Crystals of space group I2_12_12_1, with calculated formation energy and lattice parameter b

For 10 crystals of space group I2_12_12_1, the formation energy and lattice parameter b were calculated with r2SCAN in GPAW and collected in the table below.

```
crystal   formation energy (eV/atom)  b (Å)
GaAgTeS                      −0.4629   6.28
SnSeS                        −0.4157   6.08
SiGe                          0.0126   5.56
CdSiSbAs                     −0.0738   6.19
GaAgSeS                      −0.5887   5.99
BeSnTeC                       0.4334   5.22
InCuSeS                      −0.6058   5.67
GeSeS                        −0.3671   5.92
LaTiNO2                      −2.9799   5.64
HgSiSbAs                      0.0459   6.19
```

Of the crystals listed, BeSnTeC had the highest formation energy, 0.4334 eV/atom, and LaTiNO2 had the lowest formation energy, −2.9799 eV/atom. The lattice parameter b of a crystal here gave no useful indication of its formation energy. Some of these crystals exist only on paper, and calculations of this kind did not show whether all of them can be made.